Here are 7 sheets that contain chlorine with their in-plane Young's modulus and band gap. Every value was computed with PBEsol, and the runs were done in Quantum ESPRESSO 7.5.

| crystal | in-plane Young's modulus (N/m) | band gap (eV) |
|---|---|---|
| SnCl2 | 16 | 2.222 |
| MnCl2 | 33 | 1.562 |
| BiClO | 90 | 2.704 |
| ZnCl2 | 38 | 4.633 |
| LiClO4 | 23 | 6.060 |
| PbCl2 | 16 | 2.948 |
| LaClO | 94 | 4.193 |

In this table, the band gap and the in-plane Young's modulus show no clear relation to each other. Among these crystals, LiClO4 has the largest band gap, at 6.060 eV, while MnCl2 has the smallest band gap, at 1.562 eV.